## Crystals that contain magnesium compared by band gap, effective hole mass and effective electron mass

The values in the following table, the band gap, effective hole mass and effective electron mass of 9 crystals that contain magnesium, were obtained from vdW-DF-C09 calculations in SIESTA. Before these calculations, the structures were relaxed with PBEsol, which is not the method used for the values themselves. The mean atomic mass in the table is not a result of the calculations but follows directly from the formula.

| crystal | band gap (eV) | hole mass (mₑ) | mean atomic mass (u) | electron mass (mₑ) |
|---|---|---|---|---|
| Ca2MgP2H4O10 (P-1) | 5.61 | 2.9 | 17.4 | 0.5 |
| Mg2GeSnO6 (R3) | 3.11 | 1.9 | 33.6 | 0.3 |
| MgSe (wurtzite) | 2.77 | 0.5 | 51.6 | 0.2 |
| MgTe (wurtzite) | 2.62 | 0.5 | 76.0 | 0.2 |
| Mg2TeSe (Cm) | 2.20 | 0.6 | 63.8 | 0.2 |
| MgZn4Se4S (R3m) | 1.63 | 0.3 | 63.4 | 0.1 |
| LaLuMgS4 (I4mm) | 1.57 | 0.7 | 66.6 | 0.7 |
| LaLuMgSe4 (I4mm) | 1.09 | 0.6 | 93.4 | 0.6 |
| MgGeO2 (P3m1) | 0.77 | 2.7 | 32.2 | 0.8 |

The effective electron mass ranges from 0.1 mₑ for MgZn4Se4S up to 0.8 mₑ for MgGeO2. On the whole, the effective hole mass is larger where the effective electron mass is larger, although the rule is not strict. One exception is LaLuMgS4, which has a larger effective electron mass than Ca2MgP2H4O10 (0.7 mₑ against 0.5 mₑ) but a smaller effective hole mass (0.7 mₑ against 2.9 mₑ).